## Crystals of space group I-42d that contain selenium, calculated lattice parameter c and elastic constant C13

Calculations with PET-OMAD-S in UPET were carried out for 13 crystals of space group I-42d that contain selenium. The table lists the resulting lattice parameter c and elastic constant C13.

```
crystal  c (Å)  C13 (GPa)
AlCuSe2  11.02       60.1
GaCuSe2  11.07       55.9
InCuSe2  11.61       53.2
AlAgSe2  11.04       51.4
TlCuSe2  11.76       49.0
GaAgSe2  11.11       48.9
Be2TeSe  10.72       47.5
TlAgSe2  12.16       42.8
Cd2TeSe  12.55       40.3
Mg2TeSe  12.36       34.1
LiGaSe2  10.83       33.1
LiTlSe2  12.01       26.1
SiSe2     9.22       22.2
```

The data showed no consistent trend between the lattice parameter c and the elastic constant C13. The elastic constant C13 decreased at every step down the group: AlCuSe2 60.1 GPa, GaCuSe2 55.9 GPa, InCuSe2 53.2 GPa, TlCuSe2 49.0 GPa. The elastic constant C13 was highest for AlCuSe2 (60.1 GPa) and lowest for SiSe2 (22.2 GPa). Averaged over the 4 crystals that contain copper, the elastic constant C13 was 54.5 GPa. For the rest it was 38.5 GPa.